We calculated the surface energy, mean nearest-neighbour distance, work function and density of states near the Fermi level of 10 films that contain platinum with r2SCAN in the unnamed code, and the results are listed below.

\begin{tabular}{lrrrrrr}
\hline
crystal & crystal structure & film & surface energy (J/m²) & mean nearest-neighbour distance (Å) & work function (eV) & DOS within 0.2 eV of the Fermi level (states/eV per atom) \\
\hline
PtAs(10-10) & NiAs type & 6.7 Å & 0.61 & 2.55 & 5.040 & 0.60 \\
BaPtSi3(100) & I4mm & 4.4 Å & 0.85 & 2.62 & 3.414 & 0.51 \\
Pt4B(0001) & R-3m & 15.8 Å & 1.36 & 2.28 & 5.500 & 0.67 \\
PtSi(110) & Pnma & 9.1 Å & 1.53 & 2.37 & 4.865 & 0.30 \\
Al6NiCuPt2(11-20) & P3m1 & 6.2 Å & 1.55 & 2.47 & 4.767 & 0.38 \\
Pd2Pt7(0001) & P-31m & 20.3 Å & 1.58 & 2.76 & 5.746 & 1.88 \\
Pt3O4(111) & Pm-3n & 6.4 Å & 1.70 & 1.94 & 5.602 & 0.79 \\
Pt3Rh(111) & Cu3Au type & 6.7 Å & 1.89 & 2.73 & 5.628 & 2.11 \\
ThPt2B2C(100) & I4/mmm & 3.8 Å & 1.90 & 1.88 & 4.366 & 0.44 \\
Ni2PtRu3(100) & Pmma & 5.6 Å & 2.64 & 2.52 & 4.904 & 1.51 \\
\hline
\end{tabular}

No crystal here goes above the work function of Pd2Pt7(0001), which is 5.746 eV, or below that of BaPtSi3(100), which is 3.414 eV. On the whole, crystals with a higher density of states near the Fermi level also have a larger work function, though not every pair follows this. Not all crystals follow this pattern. The density of states near the Fermi level is higher for BaPtSi3(100) (0.51 states/eV per atom) than for PtSi(110) (0.30 states/eV per atom), whereas the work function of BaPtSi3(100) (3.414 eV) is smaller than that of PtSi(110) (4.865 eV).